### Calculated density of states near the Fermi level and Fermi velocity of crystals that contain platinum

Listed here are 10 crystals that contain platinum together with their density of states near the Fermi level and Fermi velocity. All values were obtained from PBEsol calculations carried out in FLEUR.

| crystal | DOS within 0.2 eV of the Fermi level (states/eV per atom) | mean Fermi velocity (×10⁵ m/s) |
|---|---|---|
| AlCoNiPt (Pmm2) | 1.004 | 2.33 |
| Co2PtGe (Heusler) | 1.254 | 2.41 |
| Co2CuPt (Cm) | 1.119 | 2.59 |
| FePdPt2 (Pmmm) | 0.940 | 3.70 |
| PtRhIr2 (P4mm) | 1.050 | 4.95 |
| PtRu3 (P-6m2) | 0.831 | 5.00 |
| Ga2PtRh (P4/mmm) | 0.439 | 5.59 |
| CuPtSb2 (P-3m1) | 0.351 | 7.65 |
| CuPtTe2 (P4/mmm) | 0.572 | 8.54 |
| PtIrGe (half-Heusler) | 0.313 | 9.82 |

Of the crystals listed, PtIrGe has the highest Fermi velocity, at 9.82 ×10⁵ m/s, and AlCoNiPt has the lowest, at 2.33 ×10⁵ m/s. As a rule, though with some exceptions, the Fermi velocity is lower for crystals whose density of states near the Fermi level is higher. Against this tendency, the Fermi velocity of Co2CuPt is higher than that of AlCoNiPt, 2.59 ×10⁵ m/s as opposed to 2.33 ×10⁵ m/s, even though Co2CuPt has the higher density of states near the Fermi level of the two (1.119 states/eV per atom as opposed to 1.004 states/eV per atom). The 3 crystals that contain cobalt have a mean Fermi velocity of 2.44 ×10⁵ m/s, compared with 6.46 ×10⁵ m/s for the rest.